The longitudinal speed of sound and elastic constant C13 of 16 crystals of space group R-3m were calculated with PET-OMAD-S+D3(BJ) in UPET 0.3.1 and are listed below. The mean atomic mass follows directly from the formula and was not calculated.

| crystal | mean atomic mass (u) | longitudinal speed of sound (km/s) | C13 (GPa) |
|---|---|---|---|
| Sc6AlN7 | 28 | 10.0 | 106.0 |
| Si3Ge3N8 | 30 | 10.0 | 88.0 |
| ScAl2GaN4 | 28 | 9.6 | 84.9 |
| YSc6N7 | 33 | 9.4 | 88.2 |
| Sc6GaN7 | 31 | 9.2 | 102.8 |
| GaAlN2 | 31 | 9.1 | 107.9 |
| SiGe5N8 | 36 | 9.0 | 68.7 |
| Y2Al5InN8 | 34 | 8.5 | 50.8 |
| ZnSiN2 | 30 | 8.3 | 113.1 |
| ScGaN2 | 36 | 7.9 | 110.9 |
| Y2Al3In3N8 | 45 | 7.2 | 98.1 |
| Y2ScGaN4 | 44 | 7.1 | 102.3 |
| YScGa2N4 | 41 | 7.0 | 104.5 |
| Hf3Ge3N8 | 62 | 6.6 | 120.4 |
| GaInN2 | 53 | 6.5 | 103.3 |
| LaOF | 58 | 6.2 | 87.5 |

Crystals with a higher longitudinal speed of sound mostly have a lower mean atomic mass. YSc6N7 and ZnSiN2 go against this. YSc6N7 has the higher longitudinal speed of sound (9.4 km/s against 8.3 km/s), yet its mean atomic mass is higher: 33 u against 30 u.